Below are the surface energy, density of states near the Fermi level and net spin moment per atom of 16 films with (110) faces that contain nickel. All values come from PBEsol calculations run in VASP 6.6.1.

<table>
<tr><th>crystal</th><th>crystal structure</th><th>film</th><th>surface energy (J/m²)</th><th>DOS within 0.2 eV of the Fermi level (states/eV per atom)</th><th>net moment per atom (μB)</th></tr>
<tr><td>MnFeNi(110)</td><td>I4mm</td><td>3.4 Å</td><td>2.774</td><td>1.1</td><td>2.4</td></tr>
<tr><td>Mn2CoNi(110)</td><td>P4/mmm</td><td>4.0 Å</td><td>2.399</td><td>1.2</td><td>2.1</td></tr>
<tr><td>Fe3CoNiPt(110)</td><td>P4mm</td><td>3.7 Å</td><td>2.485</td><td>0.9</td><td>2.0</td></tr>
<tr><td>Fe5Ni4Pt(110)</td><td>P4/mmm</td><td>3.6 Å</td><td>2.555</td><td>1.1</td><td>1.8</td></tr>
<tr><td>Fe2CoNi2(110)</td><td>I4/mmm</td><td>5.2 Å</td><td>2.748</td><td>1.3</td><td>1.7</td></tr>
<tr><td>FeCo2Ni(110)</td><td>P4/mmm</td><td>6.9 Å</td><td>2.753</td><td>1.2</td><td>1.7</td></tr>
<tr><td>MnCoNiPd(110)</td><td>Pmm2</td><td>4.2 Å</td><td>1.960</td><td>1.1</td><td>1.7</td></tr>
<tr><td>FeCoNi2(110)</td><td>Pmmm</td><td>8.0 Å</td><td>2.412</td><td>0.9</td><td>1.4</td></tr>
<tr><td>FeCo2Ni3(110)</td><td>P4mm</td><td>6.9 Å</td><td>2.740</td><td>1.3</td><td>1.4</td></tr>
<tr><td>MnNi2Ge(110)</td><td>Heusler</td><td>6.1 Å</td><td>1.609</td><td>0.6</td><td>1.1</td></tr>
<tr><td>CoNiPt(110)</td><td>I4mm</td><td>9.3 Å</td><td>2.491</td><td>1.3</td><td>1.0</td></tr>
<tr><td>CoNi2Pd2(110)</td><td>I4mm</td><td>5.6 Å</td><td>2.202</td><td>1.6</td><td>0.8</td></tr>
<tr><td>Ni3Pd(110)</td><td>Pmmm</td><td>8.3 Å</td><td>1.982</td><td>1.7</td><td>0.6</td></tr>
<tr><td>VNiP(110)</td><td>half-Heusler</td><td>9.5 Å</td><td>1.625</td><td>1.2</td><td>0.5</td></tr>
<tr><td>NiMoSi(110)</td><td>half-Heusler</td><td>5.9 Å</td><td>1.983</td><td>0.8</td><td>0.2</td></tr>
<tr><td>NiCuO4(110)</td><td>Imma</td><td>6.0 Å</td><td>0.857</td><td>0.5</td><td>0.2</td></tr>
</table>

The largest and smallest values of surface energy are found for MnFeNi(110) (2.774 J/m²) and NiCuO4(110) (0.857 J/m²) respectively. Crystals with a higher surface energy tend to have a larger net spin moment per atom as well, though not without exception. One exception is FeCo2Ni3(110) compared with Mn2CoNi(110). Its surface energy of 2.740 J/m² exceeds the 2.399 J/m² of Mn2CoNi(110), while its net spin moment per atom of 1.4 μB is smaller than the 2.1 μB of Mn2CoNi(110). The comparison of CoNiPt(110) with MnCoNiPd(110) gives another exception. Although CoNiPt(110) has a higher surface energy (2.491 J/m² versus 1.960 J/m²), its net spin moment per atom is smaller: 1.0 μB against 1.7 μB for MnCoNiPd(110). Splitting the table, the 7 crystals that contain iron give a mean surface energy of 2.638 J/m² and the others a mean of 1.901 J/m².